Computed maximum zone-centre phonon frequency without LO shift and longitudinal speed of sound, crystals that contain ruthenium

The table lists the maximum zone-centre phonon frequency without LO shift and longitudinal speed of sound of 17 crystals that contain ruthenium, calculated with MACE-MPA-0 in MACE.

| crystal | structure | max. phonon at Γ, no LO shift (cm⁻¹) | longitudinal speed of sound (km/s) |
|---|---|---|---|
| AlCdCoRu | P4mm | 245.73 | 4.795 |
| Ir2RuSi6 | P-3m1 | 325.97 | 5.062 |
| NiRuGe2 | Pmc2_1 | 245.57 | 5.122 |
| Ba2RuBiO6 | Fm-3m | 630.94 | 5.129 |
| Nb2CoRu | P4/mmm | 206.53 | 5.270 |
| TaAlCo5Ru | Pmm2 | 312.45 | 5.419 |
| NiCuRu | I4mm | 215.76 | 5.477 |
| Ba2RuSnO6 | Fm-3m | 640.31 | 5.667 |
| TaAlCoRu | P4mm | 337.99 | 5.671 |
| Ti2Ta2AlRu5 | Amm2 | 312.94 | 5.793 |
| Ni2PtRuSi4 | Pm | 371.59 | 5.827 |
| Co4CuRu | C2/m | 234.73 | 5.863 |
| Al7NiPt2Ru4 | P4mm | 362.78 | 5.952 |
| Ni3Ru4 | I4/mmm | 225.88 | 6.196 |
| Ru2SiGe | Pmc2_1 | 346.44 | 6.224 |
| V6RuGe | Pm-3 | 217.55 | 6.402 |
| V7Ru | Im-3m | 267.99 | 6.462 |

Longitudinal speed of sound and maximum zone-centre phonon frequency without LO shift do not appear to be linked in any clear way here.